### Crystals that contain scandium: formation energy and band gap

For 10 crystals that contain scandium I calculated the formation energy and band gap with PBEsol, using Quantum ESPRESSO 7.5, and collected the results below. Mean atomic mass comes from the formula alone, not from the calculations.

| crystal | structure | formation energy (eV/atom) | mean atomic mass (u) | band gap (eV) |
|---|---|---|---|---|
| Sc2ZnAl | P4/mmm | -0.441 | 45.57 | 0.0 |
| Sc6TlSnB2 | Fm-3m | -0.525 | 61.44 | 0.0 |
| YScInN3 | Cmcm | -1.229 | 48.45 | 0.5 |
| Sc4AlIn3N8 | Cm | -1.110 | 41.46 | 1.0 |
| YSc4Al4GaN10 | C2 | -1.485 | 29.32 | 1.0 |
| ScInN2 | Cmmm | -0.941 | 46.95 | 1.2 |
| Y2ScBN4 | Cm | -1.311 | 36.20 | 1.7 |
| Sc2GaN3 | P3m1 | -1.362 | 33.61 | 2.3 |
| Y2ScCu3O6 | C2/m | -2.417 | 42.45 | 2.5 |
| Sc3BiO6 | R32 | -2.990 | 43.98 | 3.1 |

The 3 crystals that contain aluminium have a mean band gap of 0.7 eV, the others one of 1.6 eV. As a rule, though with exceptions, the formation energy is lower where the band gap is larger. ScInN2 and YScInN3 go against this. ScInN2 has the larger band gap of the two (1.2 eV against 0.5 eV), yet its formation energy is higher: -0.941 eV/atom against -1.229 eV/atom. The same thing happens with Y2ScBN4 and YSc4Al4GaN10. With 1.7 eV, Y2ScBN4 has the larger band gap (against 1.0 eV for YSc4Al4GaN10), but its formation energy is higher: -1.311 eV/atom against -1.485 eV/atom.